**Band gap and surface energy of films that contain indium**

This table brings together 12 films that contain indium and their band gap and surface energy. The numbers come from PBEsol calculations run in VASP 6.6.1.

| crystal | crystal structure | film | band gap (eV) | surface energy (J/m²) |
|---|---|---|---|---|
| InTlSe2(101) | I4/mcm | 5.2 Å | 1.4 | 0.24 |
| InBSbN(11-20) | P3m1 | 7.2 Å | 0.2 | 0.39 |
| In6SbAs3P2(10-10) | P31m | 6.4 Å | 0.9 | 0.55 |
| InAgSe2(11-20) | R-3m | 9.9 Å | 0.0 | 0.58 |
| AlInAsP(11-20) | R3m | 16.3 Å | 0.9 | 0.61 |
| ZnIn2(101) | I4/mcm | 4.2 Å | 0.0 | 0.63 |
| Ga2InAs2P(11-20) | P3m1 | 6.1 Å | 0.3 | 0.65 |
| Al2Ga2InAs5(11-20) | R3m | 8.1 Å | 1.0 | 0.66 |
| GaInP2(110) | Pmn2_1 | 3.6 Å | 0.4 | 0.77 |
| Al2InP3(010) | Imm2 | 5.9 Å | 0.3 | 1.01 |
| SrIn2Pt(001) | Cmcm | 7.9 Å | 0.0 | 1.02 |
| YSc2In3N6(100) | C2/m | 13.9 Å | 1.4 | 1.19 |

The surface energy ranges from 0.24 J/m² for InTlSe2(101) up to 1.19 J/m² for YSc2In3N6(100). Knowing the band gap of a crystal here tells you little about its surface energy.